This table holds ionisation energy, electron affinity and band gap for 9 films with (001) faces. The values come from PBE calculations run in VASP. Structural relaxation was done beforehand, with r2SCAN.

\begin{tabular}{lrrrrr}
\hline
crystal & crystal structure & film & ionisation energy (eV) & electron affinity (eV) & band gap (eV) \\
\hline
YSc4N5(001) & I4/m & 9.1 Å & 3.4 & 3.184 & 0.17 \\
Sc2TaNbO8(001) & Immm & 10.3 Å & 7.0 & 4.937 & 2.03 \\
LuVO4(001) & I4\_1/a & 5.5 Å & 7.4 & 4.426 & 2.97 \\
ZrHfO4(001) & P-42\_1m & 6.4 Å & 6.3 & 2.291 & 3.99 \\
InI(001) & Cmcm & 4.7 Å & 5.3 & 3.292 & 2.05 \\
Si(001) & diamond & 6.8 Å, H-capped & 5.3 & 3.605 & 1.69 \\
SiO2(001) & rutile & 5.3 Å & 7.9 & 3.483 & 4.37 \\
ZrO2(001) & P2\_1/c & 5.2 Å & 7.1 & 3.126 & 3.94 \\
HfO2(001) & Pbca & 5.1 Å & 7.3 & 4.029 & 3.27 \\
\hline
\end{tabular}

No crystal here exceeds the ionisation energy of SiO2(001), which is 7.9 eV, and none falls below that of YSc4N5(001), which is 3.4 eV. Crystals with a larger band gap mostly have a higher ionisation energy as well. ZrHfO4(001) and LuVO4(001) go against this. The band gap is 3.99 eV for ZrHfO4(001) and 2.97 eV for LuVO4(001), while the ionisation energy is 6.3 eV for ZrHfO4(001) and 7.4 eV for LuVO4(001), so ZrHfO4(001) has the lower ionisation energy despite its larger band gap. A mean ionisation energy of 7.2 eV holds for the 6 crystals that contain oxygen, compared with 4.7 eV for the others.